### Calculated minimum direct gap and electron affinity for films that contain nitrogen

Calculated minimum direct gap and electron affinity for 10 films that contain nitrogen are tabulated here. Method: PBEsol, program: CP2K. These calculations use structures previously relaxed with r2SCAN.

```
crystal         crystal structure   film  minimum direct gap (eV)  electron affinity (eV)
Hf2N2O(001)                  C2/c  7.2 Å                    3.072                    4.06
Sr3CrN3(0001)              P6_3/m  5.2 Å                    0.538                    1.69
Li2CN2(100)                I4/mmm  5.5 Å                    3.585                    1.45
AlGaAsN(11-20)                R3m  3.6 Å                    2.293                    3.57
In3P2N(11-20)                P3m1  7.9 Å                    0.814                    4.60
Li5NCl2(11-20)               R-3m  9.0 Å                    1.716                    2.00
ScGaN2(11-20)                P3m1  6.7 Å                    2.014                    2.48
YCN(010)                     C2/m  5.6 Å                    0.270                    2.34
KSeCN(010)                   Pbcm  6.7 Å                    3.751                    1.91
Ge2SiN4(010)               P2_1/m  4.5 Å                    0.577                    5.51
```

Across these entries the minimum direct gap and the electron affinity vary without a clear pattern between them. The minimum direct gap ranges from 0.270 eV for YCN(010) to 3.751 eV for KSeCN(010).